# A look at Young's modulus, elastic constant C12 and Poisson's ratio in crystals of four elements

The table below lists the Young's modulus, elastic constant C12 and Poisson's ratio of 11 crystals of four elements, all calculated with PET-OMAD-S in UPET.

| crystal | Young's modulus (GPa) | C12 (GPa) | Poisson's ratio |
|---|---|---|---|
| Cu2HgPbTe4 (I-42m) | 37 | 41.1 | 0.370 |
| CdPb2Te2S (P-3m1) | 53 | 34.8 | 0.317 |
| Ga2InSbN2 (P3m1) | 54 | 83.5 | 0.393 |
| Sn2PbSe2S (P3m1) | 61 | 31.0 | 0.308 |
| LiZnPtSn (F-43m) | 66 | 103.2 | 0.397 |
| InAuPdSb (P3m1) | 69 | 89.9 | 0.383 |
| Al5InAsP5 (R3) | 97 | 56.9 | 0.290 |
| ScAl2Ga3N6 (P-4m2) | 206 | 63.0 | 0.307 |
| AlB2PN2 (P3m1) | 306 | 159.2 | 0.254 |
| ZrHf2CN2 (P3m1) | 381 | 129.6 | 0.234 |
| Ti3VC2N2 (R3m) | 407 | 144.3 | 0.241 |

Looking at Poisson's ratio alone, LiZnPtSn leads with 0.397, and ZrHf2CN2 trails with 0.234. By and large, the higher the Poisson's ratio, the lower the Young's modulus. The tendency has exceptions, among them LiZnPtSn and Cu2HgPbTe4. Although the Poisson's ratio of LiZnPtSn is higher, at 0.397 against 0.370, its Young's modulus is higher: 66 GPa against 37 GPa. Split the table in two. The 5 crystals that contain nitrogen average 0.286 in Poisson's ratio, the remainder 0.344.

Calculations of this kind cannot tell whether all of these crystals can actually be made, and some of them exist only on paper.